For 12 crystals that contain phosphorus, the density of states near the Fermi level, volume per atom and density were calculated with PBE+D3(BJ) in GPAW, and the results are collected below.

| crystal | structure | DOS within 0.2 eV of the Fermi level (states/eV per atom) | volume per atom (Å³) | density (g/cm³) |
|---|---|---|---|---|
| TaSbP2I2 | P-6m2 | 0.46 | 26.555 | 6.446 |
| ZrMoPCl | Pmm2 | 0.46 | 16.791 | 6.270 |
| ZrMoPI | Pmm2 | 0.54 | 20.480 | 6.994 |
| Ca2P | R-3m | 0.68 | 32.884 | 1.871 |
| MoPBr | P-6m2 | 0.89 | 17.845 | 6.415 |
| AlAuPI | R3m | 0.34 | 21.284 | 7.447 |
| InPN2 | P3m1 | 0.22 | 13.848 | 5.210 |
| CaCu2P2 | I4/mmm | 0.32 | 15.199 | 5.006 |
| TiPBr | Pmmn | 0.21 | 21.367 | 4.112 |
| NbSbP2Cl2 | P3m1 | 0.54 | 21.341 | 4.507 |
| TaPbPCl | P3m1 | 0.35 | 22.505 | 8.385 |
| Zn2HgAsP | P4mm | 0.33 | 20.840 | 6.968 |

- Sorting the crystals by density leaves their volume per atom without any recognisable pattern.
- Throughout, density is taken as the mean atomic mass divided by the volume per atom, where a mass in u and a volume in Å³ give g/cm³ after multiplication by 1.6605.
- For TaSbP2I2 and MoPBr, the densities nearly agree at 6.446 g/cm³ and 6.415 g/cm³, while the volumes per atom, 26.555 Å³ and 17.845 Å³, are clearly apart.
- The highest density belongs to TaPbPCl (8.385 g/cm³) and the lowest to Ca2P (1.871 g/cm³).